The table below lists 11 carbon-doped crystals with their maximum atomic spin moment, distance to the site's neighbours and maximum gap near the Fermi level. All values were calculated with PBEsol in VASP.

```json
[
  {"crystal": "AlBN2", "crystal structure": "C222", "defect": "C-doped, +3% biaxial strain in the (110) plane, cell of 32 atoms", "max. spin moment of an atom (μB)": 0.20, "mean distance to neighbours (Å)": 1.6891, "max. gap near the Fermi level (eV)": 1.719},
  {"crystal": "Si5GeN8", "crystal structure": "Pm", "defect": "C-doped, cell of 28 atoms", "max. spin moment of an atom (μB)": 0.34, "mean distance to neighbours (Å)": 1.8075, "max. gap near the Fermi level (eV)": 2.920},
  {"crystal": "BeSiN2", "crystal structure": "I-42d", "defect": "C-doped, cell of 32 atoms", "max. spin moment of an atom (μB)": 0.32, "mean distance to neighbours (Å)": 1.8227, "max. gap near the Fermi level (eV)": 2.138},
  {"crystal": "Si3Sn3N8", "crystal structure": "P-6", "defect": "C-doped, cell of 28 atoms", "max. spin moment of an atom (μB)": 0.36, "mean distance to neighbours (Å)": 1.8343, "max. gap near the Fermi level (eV)": 0.570},
  {"crystal": "Al5GaN6", "crystal structure": "P31m", "defect": "C-doped, cell of 36 atoms", "max. spin moment of an atom (μB)": 0.27, "mean distance to neighbours (Å)": 1.9593, "max. gap near the Fermi level (eV)": 3.196},
  {"crystal": "Mg2SiGeN4", "crystal structure": "Pc", "defect": "C-doped, cell of 32 atoms", "max. spin moment of an atom (μB)": 0.34, "mean distance to neighbours (Å)": 1.9997, "max. gap near the Fermi level (eV)": 2.338},
  {"crystal": "Al3InN4", "crystal structure": "P-43m", "defect": "C-doped, cell of 32 atoms", "max. spin moment of an atom (μB)": 0.26, "mean distance to neighbours (Å)": 2.0237, "max. gap near the Fermi level (eV)": 1.494},
  {"crystal": "YScAl4N6", "crystal structure": "Cm", "defect": "C-doped, cell of 36 atoms", "max. spin moment of an atom (μB)": 0.32, "mean distance to neighbours (Å)": 2.0258, "max. gap near the Fermi level (eV)": 1.666},
  {"crystal": "Li4NF", "crystal structure": "I4_1/a", "defect": "C-doped, cell of 48 atoms", "max. spin moment of an atom (μB)": 0.32, "mean distance to neighbours (Å)": 2.1385, "max. gap near the Fermi level (eV)": 1.287},
  {"crystal": "ScIn3N4", "crystal structure": "P-43m", "defect": "C-doped, cell of 32 atoms", "max. spin moment of an atom (μB)": 0.33, "mean distance to neighbours (Å)": 2.1881, "max. gap near the Fermi level (eV)": 0.396},
  {"crystal": "Li4PH", "crystal structure": "I4_1/a", "defect": "C-doped, cell of 24 atoms", "max. spin moment of an atom (μB)": 0.31, "mean distance to neighbours (Å)": 2.2212, "max. gap near the Fermi level (eV)": 0.497}
]
```

In this table there is no clear relation between maximum gap near the Fermi level and maximum atomic spin moment. C-doped Si3Sn3N8 comes out on top in maximum atomic spin moment, at 0.36 μB, while C-doped AlBN2 sits at the bottom with 0.20 μB. Crystals that contain aluminium (4 of them) have a mean maximum atomic spin moment of 0.26 μB, whereas the other crystals average 0.33 μB.